The table lists the volume per atom, Poisson's ratio and transverse speed of sound of 12 crystals that contain tantalum, calculated with r2SCAN in the unnamed code. Some of these crystals exist only on paper, and calculations of this kind cannot tell whether they can be made.

| crystal | structure | volume per atom (Å³) | Poisson's ratio | transverse speed of sound (km/s) |
|---|---|---|---|---|
| TaNbBi2 | Imm2 | 22.9 | 0.34 | 1.85 |
| TaNbSb2 | Imm2 | 21.2 | 0.33 | 2.29 |
| TiTaMo | P3m1 | 16.7 | 0.34 | 2.47 |
| Ta8Ni3Pt | P422 | 16.0 | 0.31 | 2.56 |
| TaWGe4 | P4/mmm | 15.5 | 0.18 | 3.50 |
| TiTaSi2Ge2 | F222 | 15.1 | 0.20 | 3.84 |
| TaVMoP3 | P3m1 | 14.5 | 0.23 | 4.08 |
| TaNbW2Si8 | P-1 | 14.0 | 0.17 | 4.53 |
| BaTaO3 | cubic perovskite | 13.7 | 0.29 | 3.33 |
| TaN | P-62m | 11.4 | 0.25 | 3.73 |
| Ta3Mo3C5N | P2 | 10.8 | 0.25 | 4.21 |
| Ta5Mo3N8 | Amm2 | 10.4 | 0.27 | 3.85 |

- There is a general tendency for the volume per atom to be smaller in crystals where the transverse speed of sound is higher.
- An exception appears with TiTaSi2Ge2, whose transverse speed of sound of 3.84 km/s exceeds that of BaTaO3 (3.33 km/s). Its volume per atom, 15.1 Å³, is nevertheless larger than that of BaTaO3, 13.7 Å³.
- TaVMoP3 and TaN form a further exception. TaVMoP3's transverse speed of sound is higher, at 4.08 km/s against 3.73 km/s, and still its volume per atom is larger: 14.5 Å³ against 11.4 Å³ for TaN.
- The 3 crystals that contain nitrogen have a mean volume per atom of 10.9 Å³, the others one of 16.6 Å³.
- Of all entries, TaNbBi2 reaches the largest volume per atom with 22.9 Å³, while Ta5Mo3N8 stays at 10.4 Å³, the smallest value listed.